**Density and volume per atom computed for crystals of space group R-3m that contain tellurium**

What follows are calculated density and volume per atom for 6 crystals of space group R-3m that contain tellurium. I did the calculations in CP2K 2026.2 at the PBE+D4 level. The column with the mean atomic mass is taken from the formula, not from the calculations.

| crystal | density (g/cm³) | mean atomic mass (u) | volume per atom (Å³) |
|---|---|---|---|
| Bi8Te9 | 8.07 | 165.9 | 34.2 |
| Bi2Te2Se | 7.84 | 150.4 | 31.9 |
| In2Te3 | 6.72 | 122.5 | 30.3 |
| Sb2Te2Se | 6.36 | 115.5 | 30.2 |
| Sb2TeSe2 | 6.25 | 105.8 | 28.1 |
| As2Te2Se | 6.22 | 96.8 | 25.8 |

Of all the crystals here, Bi8Te9 has the largest volume per atom, 34.2 Å³, and As2Te2Se the smallest volume per atom, 25.8 Å³. I checked: ordered by density or by volume per atom, the crystals come out in the same sequence, without a single swap. When only one element is replaced by the next one down its group, I see the volume per atom increase each time: As2Te2Se 25.8 Å³, Sb2Te2Se 30.2 Å³, Bi2Te2Se 31.9 Å³.